# Table of calculated bulk modulus and Young's modulus: crystals of two elements

We calculate the bulk modulus and Young's modulus of 8 crystals of two elements with LDA, using CP2K 2026.2, and collect the values in the table below.

```
crystal,structure,bulk modulus (GPa),Young's modulus (GPa)
GaTe,P6_3/mmc,27.6,43
GaTe,P-6m2,27.6,43
YSn3,Cu3Au type,69.2,60
ZnS,P6_222,96.7,119
Ge3C,P3m1,104.9,153
BSb,zinc blende,109.4,218
Si7C,P-43m,114.4,190
TiAs,rock salt,136.5,187
```

Crystals with a higher Young's modulus mostly have a higher bulk modulus as well. Counter to this tendency, the bulk modulus of BSb (109.4 GPa) is lower than that of TiAs (136.5 GPa), even though the Young's modulus of BSb is higher (218 GPa vs 187 GPa).